### Results for crystals that contain indium: density of states near the Fermi level and mean nearest-neighbour distance

The table below lists the density of states near the Fermi level and mean nearest-neighbour distance of 12 crystals that contain indium. All values were calculated with PBE in Quantum ESPRESSO.

| crystal | DOS within 0.2 eV of the Fermi level (states/eV per atom) | mean nearest-neighbour distance (Å) |
|---|---|---|
| InBAs2 (R3m) | 0.11 | 2.249 |
| In4Cu (I4/mmm) | 0.40 | 3.043 |
| InN (rock salt) | 0.02 | 2.346 |
| YIn3 (Cu3Au type) | 0.46 | 3.288 |
| In3Sb2P (P3m1) | 0.06 | 2.724 |
| AlInSbP (P3m1) | 0.08 | 2.583 |
| Be3InSb2P (P-6m2) | 0.25 | 2.389 |
| In4AsN3 (Amm2) | 0.13 | 2.255 |
| In2Cu (antifluorite) | 0.35 | 2.765 |
| Ba2InBi (Amm2) | 0.64 | 3.429 |
| InPt3 (Cu3Au type) | 0.78 | 2.863 |
| InBP2 (P3m1) | 0.10 | 2.140 |

- No crystal here exceeds InPt3 in density of states near the Fermi level, which reaches 0.78 states/eV per atom, and none falls below InN, which comes to 0.02 states/eV per atom.
- In most pairs of crystals, the one with the larger mean nearest-neighbour distance also has the higher density of states near the Fermi level.
- In3Sb2P and In4AsN3 go against this tendency: In3Sb2P has the larger mean nearest-neighbour distance (2.724 Å against 2.255 Å), yet its density of states near the Fermi level is lower, 0.06 states/eV per atom against 0.13 states/eV per atom.
- A further exception is InN: its mean nearest-neighbour distance of 2.346 Å is larger than that of InBP2 (2.140 Å), yet its density of states near the Fermi level of 0.02 states/eV per atom is lower than that of InBP2, which is 0.10 states/eV per atom.
- Splitting the table into the 4 crystals that contain phosphorus and the rest gives mean density of states near the Fermi level values of 0.12 states/eV per atom and 0.36 states/eV per atom.